Using UPET with PET-OMat-S, I obtained density, mean nearest-neighbour distance and formation energy for 10 crystals of space group C2 that contain tin. These are listed in the table.

| crystal | density (g/cm³) | mean nearest-neighbour distance (Å) | formation energy (eV/atom) |
|---|---|---|---|
| La2AuPt3Si2Sn2 | 10.270 | 2.6944 | -0.78 |
| Si3GeSn2N8 | 5.090 | 1.8034 | -0.43 |
| Sn3TeSeS | 5.685 | 2.8868 | -0.36 |
| Cd2Cu3AgSn2Se8 | 5.523 | 2.5028 | -0.36 |
| Cd2CuAg3Sn2Se8 | 5.500 | 2.5711 | -0.35 |
| CoCu2SnS4 | 4.548 | 2.3017 | -0.33 |
| CoCu2SnTe4 | 5.996 | 2.5873 | -0.08 |
| Si6Ge7Sn | 4.126 | 2.4391 | 0.04 |
| Si2Ge3Sn6Pb | 5.360 | 2.6744 | 0.12 |
| Si4Ge6SnPb | 4.854 | 2.4878 | 0.13 |

As a rule, the density is higher where the mean nearest-neighbour distance is larger, though not in every case. Si6Ge7Sn and Si3GeSn2N8 are an exception. Si6Ge7Sn has the larger mean nearest-neighbour distance (2.4391 Å against 1.8034 Å). Yet its density is lower, at 4.126 g/cm³ against 5.090 g/cm³. La2AuPt3Si2Sn2 and Si2Ge3Sn6Pb have nearly the same mean nearest-neighbour distance (2.6944 Å and 2.6744 Å), but clearly different densities: 10.270 g/cm³ and 5.360 g/cm³. Of all the crystals, La2AuPt3Si2Sn2 has the highest density, at 10.270 g/cm³, and Si6Ge7Sn has the lowest, at 4.126 g/cm³.